## Single layers: computed mean nearest-neighbour distance and band gap

In the following table, 10 single layers are compared by their mean nearest-neighbour distance and band gap, each value calculated with RPBE in GPAW.

```
crystal	mean nearest-neighbour distance (Å)	band gap (eV)
TiTe2	2.802	0.0
ReTe2	2.715	0.0
TiTeSe	2.671	0.3
BiSbSe3	2.904	0.7
MnBi2Te4	3.027	0.7
ZrSeS	2.631	0.8
MnBi2S4	2.710	0.9
SnSeS	2.674	1.1
Al3P2N	1.983	1.8
BN	1.457	4.6
```

At one end of the range lies MnBi2Te4, with a mean nearest-neighbour distance of 3.027 Å. At the other lies BN, with 1.457 Å. Where the mean nearest-neighbour distance is larger, the band gap is mostly smaller. Against this trend, MnBi2Te4 has a larger mean nearest-neighbour distance than ReTe2 (3.027 Å and 2.715 Å), but a band gap that is larger, 0.7 eV as opposed to 0.0 eV.